Minimum direct gap, effective electron mass and volume per atom of crystals that contain hydrogen

Below are the minimum direct gap, effective electron mass and volume per atom of 6 crystals that contain hydrogen. The calculations used optB88-vdW as implemented in CP2K 2026.2.

| crystal | structure | minimum direct gap (eV) | electron mass (mₑ) | volume per atom (Å³) |
|---|---|---|---|---|
| CsKHCl | P4mm | 3.3 | 0.843 | 33.025 |
| Cs2PtH3F3 | Fmm2 | 2.7 | 2.126 | 19.007 |
| BaH2 | Pnma | 3.5 | 0.623 | 18.486 |
| SrH2 | Pnma | 4.0 | 0.621 | 14.738 |
| CaH2 | Pnma | 3.9 | 0.764 | 11.650 |
| CdH2O2 | P-3m1 | 2.0 | 0.311 | 10.270 |

The effective electron mass and the volume per atom tend to rise together: a larger effective electron mass usually comes with a larger volume per atom. Cs2PtH3F3 and CsKHCl go against this tendency. Cs2PtH3F3 has the larger effective electron mass (2.126 mₑ against 0.843 mₑ), yet its volume per atom is smaller: 19.007 Å³ against 33.025 Å³.

The volume per atom ranges from 10.270 Å³ for CdH2O2 to 33.025 Å³ for CsKHCl. Down the group, the volume per atom rises without a break: CaH2 11.650 Å³, SrH2 14.738 Å³, BaH2 18.486 Å³.